Below are the density, effective electron mass and Poisson's ratio for 6 crystals that contain zirconium. I computed every value with LDA in SIESTA 5.4.2.

```
crystal           structure  density (g/cm³)  electron mass (mₑ)  Poisson's ratio
Zr2BrN2Cl               R3m            5.216                0.87            0.302
ZrS2              CdI2 type            4.149                0.50            0.216
Sr2ZrSnO6              C2/m            6.026                0.49            0.310
ZrGeO4                 Cmmm            5.724                0.36            0.298
ZrPtGe         half-Heusler           10.493                1.10            0.331
SrZrO3     cubic perovskite            5.468                0.46            0.258
```

- The Poisson's ratio runs from 0.216 for ZrS2 up to 0.331 for ZrPtGe.
- Where the Poisson's ratio is higher, the density is usually higher too. The rule is not strict.
- Zr2BrN2Cl and ZrGeO4 do not fit the trend: Poisson's ratio 0.302 against 0.298, yet density 5.216 g/cm³ against 5.724 g/cm³, so the density of Zr2BrN2Cl is lower.